Calculated lattice parameter a and band gap of crystals of space group P-43m

The table holds calculated lattice parameter a and band gap for 6 crystals of space group P-43m. The method was r2SCAN+D3(BJ), and the program was the unnamed code. Note the mean atomic mass column. It is taken from the formula, not from the calculations.

| crystal | a (Å) | band gap (eV) | mean atomic mass (u) |
|---|---|---|---|
| Zn3CdTe4 | 6.1874 | 1.614 | 102 |
| Zn3CdS4 | 5.4828 | 2.356 | 55 |
| TaCu3Se4 | 5.6051 | 1.758 | 86 |
| Zn3BeSe4 | 5.5095 | 2.562 | 65 |
| ZnBe3Se4 | 5.2632 | 3.134 | 51 |
| Zn3CdSe4 | 5.7509 | 1.635 | 78 |

As a rule, the lattice parameter a is larger in the crystals whose mean atomic mass is higher. The rule is not strict. Not every pair follows the trend. Take TaCu3Se4 and Zn3CdSe4, with a mean atomic mass of 86 u and 78 u. The lattice parameter a values are 5.6051 Å and 5.7509 Å. So the lattice parameter a of TaCu3Se4 is smaller, against the trend. Of all the crystals, Zn3CdTe4 has the largest lattice parameter a. It is 6.1874 Å. At the other end stands ZnBe3Se4, with 5.2632 Å.